Below are 17 crystals that contain cadmium with their density of states near the Fermi level and formation energy. Each value was calculated in CP2K 2026.2 with LDA.

| crystal | structure | DOS within 0.2 eV of the Fermi level (states/eV per atom) | formation energy (eV/atom) |
|---|---|---|---|
| Al2CdSnO6 | P-6m2 | 0.1 | -1.813 |
| Mg2Cd | antifluorite | 0.5 | -0.001 |
| CdSnTe2 | R-3m | 0.3 | -0.253 |
| CaCd2BiAs | P3m1 | 0.0 | -0.466 |
| ZnCdSeS | Amm2 | 0.2 | -0.368 |
| AlCd | CsCl type | 0.4 | 0.249 |
| Cd2SeS | Amm2 | 0.1 | -0.383 |
| CdHgTeSe | R3m | 0.5 | -0.207 |
| Ga2CdSnO6 | P-6m2 | 0.1 | -1.381 |
| Cd4SnTe4Se | R3m | 0.2 | -0.299 |
| CdSiN2 | P-6m2 | 0.4 | 0.761 |
| Mg2CdH6 | Fm-3m | 0.1 | 0.228 |
| Cd4TeS3 | R-3m | 0.2 | -0.487 |
| CdCoTe2 | R3m | 0.8 | 0.074 |
| Cd4PbS5 | I4/mmm | 0.1 | -0.579 |
| CdSiSe2 | P-6m2 | 0.3 | -0.069 |
| CdAg | CsCl type | 0.2 | -0.077 |

In most cases, the formation energy is higher where the density of states near the Fermi level is higher. This is a tendency, not a rule. Compare CdSnTe2 and Mg2CdH6. CdSnTe2 has the higher density of states near the Fermi level, 0.3 states/eV per atom against 0.1 states/eV per atom. But its formation energy is lower, -0.253 eV/atom against 0.228 eV/atom. Of the crystals listed, 4 contain tin. On average their formation energy is -0.936 eV/atom. The other crystals average -0.102 eV/atom.